Calculated mean nearest-neighbour distance, ionisation energy and minimum direct gap of sheets that contain cadmium

For 11 sheets that contain cadmium, the mean nearest-neighbour distance, ionisation energy and minimum direct gap have been calculated with rev-vdW-DF2, using VASP. The results are collected in the table below.

<table>
<tr><th>crystal</th><th>form</th><th>mean nearest-neighbour distance (Å)</th><th>ionisation energy (eV)</th><th>minimum direct gap (eV)</th></tr>
<tr><td>Zn3CdCl8</td><td>single layer</td><td>2.50</td><td>7.96</td><td>4.2</td></tr>
<tr><td>CdCl2</td><td>3 layers</td><td>2.66</td><td>8.10</td><td>3.5</td></tr>
<tr><td>CdSnCl4</td><td>single layer</td><td>2.70</td><td>6.95</td><td>3.4</td></tr>
<tr><td>CdMoTeO6</td><td>single layer</td><td>1.88</td><td>8.24</td><td>3.3</td></tr>
<tr><td>Cd3Br4Cl2</td><td>2 layers</td><td>2.72</td><td>7.48</td><td>3.1</td></tr>
<tr><td>CdPbBr4</td><td>2 layers</td><td>2.86</td><td>6.93</td><td>3.0</td></tr>
<tr><td>CdBr2</td><td>parallel, Br over Cd</td><td>2.80</td><td>7.35</td><td>2.9</td></tr>
<tr><td>CdI2</td><td>2 layers</td><td>3.01</td><td>6.43</td><td>2.4</td></tr>
<tr><td>CdSnP2S6</td><td>2 layers</td><td>2.20</td><td>5.81</td><td>1.7</td></tr>
<tr><td>CdPSe3</td><td>2 layers</td><td>2.34</td><td>5.85</td><td>1.4</td></tr>
<tr><td>CdPTe3</td><td>2 layers</td><td>2.54</td><td>5.28</td><td>0.6</td></tr>
</table>

On the whole, minimum direct gap and ionisation energy move in the same direction across the table, although individual crystals depart from this. One departure from the trend concerns Zn3CdCl8 and CdMoTeO6. With a minimum direct gap of 4.2 eV, Zn3CdCl8 lies above CdMoTeO6 at 3.3 eV, but its ionisation energy, 7.96 eV, is lower than that of CdMoTeO6, 8.24 eV. The 3 crystals that contain phosphorus have a mean minimum direct gap of 1.2 eV, compared with 3.2 eV for the others. The values of minimum direct gap are bounded by those of Zn3CdCl8 and CdPTe3, at 4.2 eV and 0.6 eV respectively.